# Reading a table of electron affinity, mean nearest-neighbour distance and minimum direct gap for sheets that contain molybdenum

We calculated the electron affinity, mean nearest-neighbour distance and minimum direct gap of 7 sheets that contain molybdenum with LDA, running the calculations in CP2K. The table gathers the results.

| crystal | form | electron affinity (eV) | mean nearest-neighbour distance (Å) | minimum direct gap (eV) |
|---|---|---|---|---|
| MoS3 | single layer | 5.560 | 2.1843 | 0.77 |
| Mo2Te3Se | 2 layers | 3.926 | 2.6108 | 1.08 |
| MoTe2 | 4 layers | 4.157 | 2.7076 | 1.08 |
| MoSe2 | 2 layers | 4.019 | 2.5100 | 1.55 |
| MoS2 | parallel, S over S | 4.195 | 2.3856 | 1.86 |
| MoO3 | single layer | 7.507 | 1.7679 | 2.12 |
| CdMoSeO6 | single layer | 5.587 | 1.8128 | 3.27 |

Of all the crystals listed, MoO3 has the largest electron affinity and Mo2Te3Se the smallest electron affinity, with 7.507 eV and 3.926 eV. There is a tendency here, though not a strict law. A larger electron affinity generally goes with a smaller mean nearest-neighbour distance. Not every pair follows this rule. MoTe2 has a larger electron affinity than Mo2Te3Se (4.157 eV against 3.926 eV), yet its mean nearest-neighbour distance is larger: 2.7076 Å against 2.6108 Å.